The table lists 7 films that contain aluminium with their surface energy and mean nearest-neighbour distance. We calculate all values with EAM in LAMMPS.

| crystal | crystal structure | film | surface energy (J/m²) | mean nearest-neighbour distance (Å) |
|---|---|---|---|---|
| MgAl2(010) | Cmmm | 18.9 Å | 0.72 | 2.88 |
| Al2Pd(111) | antifluorite | 10.3 Å | 0.91 | 2.57 |
| Al3Ag(010) | R-3m | 7.2 Å | 1.08 | 2.78 |
| Al6Ag(100) | C2/m | 8.7 Å | 1.10 | 2.76 |
| Al3Ni(010) | Pnma | 7.4 Å | 1.44 | 2.42 |
| AlCu8(100) | I4/mmm | 7.6 Å | 1.50 | 2.53 |
| AlCo(110) | CsCl type | 22.2 Å | 2.84 | 2.41 |

MgAl2(010) has the largest mean nearest-neighbour distance in the table, at 2.88 Å. AlCo(110) has the smallest, at 2.41 Å. The table shows a trend. The mean nearest-neighbour distance is usually smaller in crystals whose surface energy is higher. An exception is Al3Ag(010) against Al2Pd(111): Al3Ag(010) has the higher surface energy of the two (1.08 J/m² against 0.91 J/m²), yet its mean nearest-neighbour distance of 2.78 Å is larger than that of Al2Pd(111) (2.57 Å).